The table lists density and volume per atom for 7 crystals that contain oxygen, all calculated with CHGNet 0.3.0+D3(BJ) in the chgnet package.

```
crystal    structure  density (g/cm³)  volume per atom (Å³)
TiO2        P6_3/mmc             1.80                  24.6
ScHO2         Cmc2_1             3.09                  10.5
Ca2ScAsO6       I4/m             4.30                  11.4
YClO          P4/nmm             4.63                  16.8
Ta2Mo2O11       R-3m             5.12                  15.8
Ga2CdSnO6      P-3m1             6.24                  12.4
Ta2O5           Cmcm             7.37                  14.2
```

Across these crystals, volume per atom and density do not follow each other in any evident way. Reminder on the relation used: density = mean atomic mass / volume per atom, times 1.6605 for g/cm³ when mass is in u and volume in Å³.